## Crystals of space group Cmm2 that contain oxygen and their calculated band gap and volume per atom

For 11 crystals of space group Cmm2 that contain oxygen, we calculated the band gap and volume per atom with r2SCAN, using the unnamed code, and collect the results in the following table.

| crystal | band gap (eV) | volume per atom (Å³) |
|---|---|---|
| HfTiW2O8 | 0.000 | 11.38 |
| Hf2TaWO8 | 0.000 | 12.06 |
| Ba3ZrTi2O9 | 2.606 | 13.65 |
| Zr2TiSiO8 | 2.595 | 10.88 |
| Zr2SiGeO8 | 3.164 | 10.60 |
| Mg2Bi3SbO12 | 0.343 | 12.33 |
| Ta2MoO8 | 1.616 | 13.82 |
| Ba3Ti2SnO9 | 2.879 | 13.37 |
| WSiGe2O8 | 0.000 | 9.50 |
| TaNb2WO8 | 0.000 | 11.63 |
| Ti2Sn3O10 | 2.341 | 11.42 |

The band gap hardly distinguishes Ba3ZrTi2O9 (2.606 eV) from Zr2TiSiO8 (2.595 eV), but the volume per atom does: 13.65 Å³ against 10.88 Å³. The volume per atom does not follow the band gap in any obvious way here. Averaged over the 4 crystals that contain tungsten, the band gap is 0.000 eV. For the others, the mean is 2.221 eV.